The formation energy, mean nearest-neighbour distance and band gap below were calculated for 11 crystals that contain gallium with rVV10, using Quantum ESPRESSO 7.5. Unlike the other columns, the mean atomic mass is taken from the formula.

| crystal | mean atomic mass (u) | formation energy (eV/atom) | mean nearest-neighbour distance (Å) | band gap (eV) |
|---|---|---|---|---|
| GaB2PN2 (Cm) | 25.1 | −0.4000 | 1.615 | 1.5 |
| KMg2Ga (F-43m) | 39.4 | 0.1294 | 3.258 | 0.0 |
| AlGa4InN6 (Cmm2) | 42.1 | −0.1859 | 1.971 | 0.6 |
| Ga2PN (P-6m2) | 46.1 | 0.3782 | 2.115 | 0.0 |
| NbGaN2 (P3m1) | 47.7 | −0.4893 | 2.019 | 0.0 |
| Nb2GaC (P6_3/mmc) | 66.9 | −0.5203 | 2.364 | 0.0 |
| GaMo2C (P6_3/mmc) | 68.4 | −0.0883 | 2.297 | 0.0 |
| Ga3GeSbSe7 (P3m1) | 79.7 | −0.3367 | 2.688 | 0.0 |
| ScGaGe2Te5 (P3m1) | 99.8 | −0.4009 | 2.872 | 0.0 |
| Ga2Ge2Te5 (P-3m1) | 102.5 | −0.1206 | 2.884 | 0.0 |
| Ta2GaC (P6_3/mmc) | 110.9 | −0.4713 | 2.356 | 0.0 |

Of all entries, KMg2Ga has the largest mean nearest-neighbour distance (3.258 Å) and GaB2PN2 the smallest mean nearest-neighbour distance (1.615 Å). In most cases, a crystal with a larger band gap has a smaller mean nearest-neighbour distance.